The following table contains calculated values: the mean nearest-neighbour distance and density of 15 crystals that contain aluminium, obtained with PBEsol in GPAW 26.7.0. These calculations do not determine whether every crystal listed can be made. Several exist only on paper.

| crystal | structure | mean nearest-neighbour distance (Å) | density (g/cm³) |
|---|---|---|---|
| VAlC2 | P6_3mc | 1.9036 | 3.7 |
| ScZn2Al3O8 | R-3m | 1.9428 | 4.5 |
| Ti2AlN | P6_3/mmc | 2.2530 | 4.4 |
| AlGaS3 | C2/m | 2.2892 | 3.3 |
| AlCuSn2P4 | I-4 | 2.3470 | 4.3 |
| Al2Ga2Se3S3 | Cm | 2.3752 | 4.3 |
| Al4GaInAs6 | P3m1 | 2.4766 | 4.3 |
| AlGa3SbAs3 | Amm2 | 2.4868 | 4.9 |
| Al2GaIn2As5 | Cm | 2.4891 | 4.9 |
| TaAlCoRh | P4mm | 2.5409 | 11.4 |
| AlGa2Sb3 | Cc | 2.6485 | 5.1 |
| TiAlWMo | F-43m | 2.7098 | 9.6 |
| Hf2Al3 | Fdd2 | 2.7161 | 8.2 |
| ScAlAg2 | Heusler | 2.8187 | 6.9 |
| AlSb | I4_1/amd | 2.8695 | 5.6 |

The largest mean nearest-neighbour distance is found for AlSb and the smallest for VAlC2. A tendency can be seen in the table: a larger mean nearest-neighbour distance mostly comes with a higher density. Not every pair follows this pattern. For AlSb the mean nearest-neighbour distance is 2.8695 Å and for TaAlCoRh it is 2.5409 Å, so AlSb has the larger mean nearest-neighbour distance, yet the density of AlSb, 5.6 g/cm³, is lower than the 11.4 g/cm³ of TaAlCoRh.